Crystals that contain arsenic: volume per atom and maximum zone-centre phonon frequency without LO shift

The table lists the volume per atom and maximum zone-centre phonon frequency without LO shift of 15 crystals that contain arsenic, calculated with r2SCAN in the unnamed code.

```
crystal,structure,volume per atom (Å³),"max. phonon at Γ, no LO shift (cm⁻¹)"
B5SbAs3P,R3m,14.1,765.8
Ga6AsN5,P31m,12.9,655.7
BeAl2SiAs4,I-42m,20.9,501.9
MoSiAs,P4/nmm,15.4,446.8
Mg3As2,Pn-3m,23.4,367.0
Al2Ga3InAs6,P31m,23.7,365.7
AlGaIn2As4,P-4m2,25.5,359.5
AlGa3Sb2As2,Cmm2,25.8,335.2
In3As2P,Pmm2,27.5,321.4
In6Sb3AsP2,Pmm2,30.7,290.4
Ga3SbAs2,P3m1,24.8,259.5
BaAsF,Cmcm,24.0,242.7
In2SbAs,I-42d,31.7,211.5
In7Sb6As,R3m,34.3,207.0
In2SbAs,P3m1,31.8,203.7
```

In this set, the maximum zone-centre phonon frequency without LO shift is highest for B5SbAs3P (765.8 cm⁻¹) and lowest for In2SbAs (P3m1) (203.7 cm⁻¹). On the whole, entries whose volume per atom is larger show a lower maximum zone-centre phonon frequency without LO shift.

AlGa3Sb2As2 runs against this trend: its volume per atom is larger than that of BaAsF (25.8 Å³ against 24.0 Å³), yet its maximum zone-centre phonon frequency without LO shift, at 335.2 cm⁻¹, is higher than the 242.7 cm⁻¹ of BaAsF. Mean maximum zone-centre phonon frequency without LO shift: 279.9 cm⁻¹ for the 7 crystals that contain indium, 446.8 cm⁻¹ for the others.